Below are 13 point defects in crystals that contain niobium with their maximum gap near the Fermi level and maximum shift of a host atom. All values were calculated with PBE using VASP 6.6.1.

| crystal | crystal structure | defect | max. gap near the Fermi level (eV) | max. shift of a host atom (Å) |
|---|---|---|---|---|
| LiNbMnO4 | P4_322 | Mn vacancy, cell of 27 atoms | 0.69 | 0.566 |
| KNbO3 | R3m | Nb vacancy, cell of 34 atoms | 2.08 | 0.527 |
| La3NbO7 | Cmcm | Nb vacancy, cell of 43 atoms | 2.93 | 0.424 |
| TaNbO5 | P2_1/m | O vacancy (site 4 of 4), cell of 27 atoms | 1.77 | 0.415 |
| TaNbB2O8 | I-4m2 | Ta-on-B antisite (site 2 of 2), cell of 48 atoms | 2.80 | 0.329 |
| Nb2O5 | C2/c | O vacancy (next to 2 Nb), cell of 27 atoms | 2.33 | 0.265 |
| Lu2TaNbSi4O16 | P-4m2 | O vacancy (site 1 of 4), cell of 23 atoms | 1.12 | 0.227 |
| LaYNb2O8 | C2 | O vacancy (site 1 of 4), cell of 23 atoms | 2.55 | 0.148 |
| Ba2LuNbO6 | Fm-3m | O vacancy, cell of 29 atoms | 2.27 | 0.124 |
| LiNbO2 | P6_3/mmc | H interstitial, +1% biaxial strain in the (0001) plane, cell of 33 atoms | 0.83 | 0.121 |
| Ba3CaNb2O9 | P-3m1 | Ca-on-Ba antisite (site 2 of 2), cell of 30 atoms | 2.75 | 0.120 |
| Lu2TaNbO8 | P2 | O vacancy (site 1 of 4), cell of 23 atoms | 2.18 | 0.107 |
| BaNb2V2O11 | R-3m | Li interstitial, cell of 33 atoms | 2.04 | 0.104 |

There is no clear connection between the maximum shift of a host atom and the maximum gap near the Fermi level for these crystals. At 0.566 Å, the maximum shift of a host atom of the Mn vacancy in LiNbMnO4 is the largest maximum shift of a host atom here. The smallest maximum shift of a host atom is that of the Li interstitial in BaNb2V2O11, at 0.104 Å.